A comparison of density of states near the Fermi level, distance to the site's neighbours and change in volume per atom in point defects in crystals that contain rhenium

Listed below are the density of states near the Fermi level, distance to the site's neighbours and change in volume per atom of 16 point defects in crystals that contain rhenium, as obtained from calculations at the PBEsol level with VASP 6.6.1.

| crystal | crystal structure | defect | DOS within 0.4 eV of the Fermi level (states/eV per atom) | mean distance to neighbours (Å) | change in volume (%) |
|---|---|---|---|---|---|
| Fe3Re | P6_3/mmc | 16.7% Cd | 1.20 | 2.5784 | 2.0 |
| ReTe2 | Pa-3 | 12.5% Bi | 0.90 | 2.9162 | 1.1 |
| ReW | Cmmm | 12.5% Mn | 0.84 | 2.6680 | −1.5 |
| ReMo3 | P4/mmm | 16.7% Ta | 0.71 | 2.7144 | 1.5 |
| NbReSi | P-62m | 11.1% Hf | 0.52 | 2.8081 | 0.6 |
| CsGaRe2O6 | P4/mmm | 8.33% N | 0.50 | 1.8496 | 0.0 |
| AlRe2 | I4/mmm | Mn-doped, cell of 27 atoms | 0.45 | 2.7808 | −0.9 |
| ReMoTe2S2 | Imm2 | I-doped, cell of 24 atoms | 0.39 | 2.6206 | 1.8 |
| ReSnTe2S2 | Imm2 | 8.33% As | 0.37 | 2.5965 | 0.6 |
| ReB2 | P6_3/mmc | Cr-doped, cell of 24 atoms | 0.26 | 2.2025 | −1.4 |
| Re2C | P6_3/mmc | N-doped, cell of 24 atoms | 0.25 | 2.1596 | −0.1 |
| ReO3 | ReO3 type | W-doped, cell of 32 atoms | 0.24 | 1.8972 | 0.3 |
| RuReB4 | P-6m2 | Mn-doped, cell of 24 atoms | 0.21 | 2.1566 | −1.6 |
| ReMoO6 | P4mm | Nb-doped, cell of 32 atoms | 0.15 | 1.9644 | 1.4 |
| ReWO6 | P4/mbm | V-doped, cell of 32 atoms | 0.14 | 1.8855 | −0.6 |
| ReW2O9 | Cmmm | Ta-doped, cell of 24 atoms | 0.08 | 1.9607 | 1.2 |

Fe3Re with 16.7% Cd shows the highest density of states near the Fermi level in the set, 1.20 states/eV per atom, while the lowest density of states near the Fermi level, 0.08 states/eV per atom, is found for Ta-doped ReW2O9. A positive relation between distance to the site's neighbours and density of states near the Fermi level is apparent. Crystals whose distance to the site's neighbours is larger generally have a higher density of states near the Fermi level, though not in every case. An exception is Mn-doped AlRe2. Its distance to the site's neighbours (2.7808 Å) is larger than that of Fe3Re with 16.7% Cd (2.5784 Å), yet its density of states near the Fermi level, 0.45 states/eV per atom, is lower than the 1.20 states/eV per atom of Fe3Re with 16.7% Cd. Another departure is seen for N-doped Re2C relative to CsGaRe2O6 with 8.33% N, where a larger distance to the site's neighbours of 2.1596 Å, against 1.8496 Å, is accompanied by a density of states near the Fermi level that is lower (0.25 states/eV per atom as opposed to 0.50 states/eV per atom for CsGaRe2O6 with 8.33% N). Taking separately the 5 crystals that contain oxygen, one finds a mean density of states near the Fermi level of 0.22 states/eV per atom for them and of 0.55 states/eV per atom for the rest. For Fe3Re with 16.7% Cd the distance to the site's neighbours is 2.5784 Å, for I-doped ReMoTe2S2 it is 2.6206 Å, practically the same. Their density of states near the Fermi level, however, is 1.20 states/eV per atom and 0.39 states/eV per atom respectively.